## Silicon vacancies in crystals that contain tin and their calculated density of states near the Fermi level, maximum shift of a host atom and defect formation energy

The entries in the table are the density of states near the Fermi level, maximum shift of a host atom and defect formation energy of 10 silicon vacancies in crystals that contain tin, computed with PBEsol in VASP.

```
crystal,crystal structure,defect,DOS within 0.4 eV of the Fermi level (states/eV per atom),max. shift of a host atom (Å),defect formation energy (eV)
Si3Sn2C,P3m1,"Si vacancy (next to 4 Si), cell of 23 atoms",0.274,2.00,0.621
Si3GeSnC3,P3m1,"Si vacancy (next to 4 C), cell of 31 atoms",0.168,0.27,4.198
Si4SnC,Imm2,"Si vacancy (site 2 of 4), cell of 29 atoms",0.139,0.54,-0.423
Si5GeSnC5,P3m1,"Si vacancy (site 4 of 5), cell of 35 atoms",0.226,0.35,6.632
Si7Sn,P3m1,"Si vacancy (site 3 of 7), cell of 31 atoms",0.191,0.36,2.968
SiGe3Sn4,P3m1,"Si vacancy, cell of 31 atoms",0.262,1.93,-0.013
SiSn,R3m,"Si vacancy (site 2 of 5), cell of 29 atoms",0.228,1.74,1.889
Si4GeSnC4,R3m,"Si vacancy (site 3 of 4), cell of 29 atoms",0.110,2.93,-1.246
Si4GeSn3,P3m1,"Si vacancy (site 3 of 4), cell of 31 atoms",0.163,1.97,1.619
Si3GeSn2,P3m1,"Si vacancy (next to 3 Ge and 1 Si), cell of 23 atoms",0.212,1.92,1.626
```

On the whole, the defect formation energy is lower where the maximum shift of a host atom is larger. The trend does not hold for the Si vacancy in Si4GeSn3 and the Si vacancy in Si4SnC. With 1.97 Å, the Si vacancy in Si4GeSn3 has the larger maximum shift of a host atom (against 0.54 Å for the Si vacancy in Si4SnC), but its defect formation energy is higher: 1.619 eV against -0.423 eV. The largest maximum shift of a host atom in the table belongs to the Si vacancy in Si4GeSnC4 (2.93 Å), the smallest to the Si vacancy in Si3GeSnC3 (0.27 Å).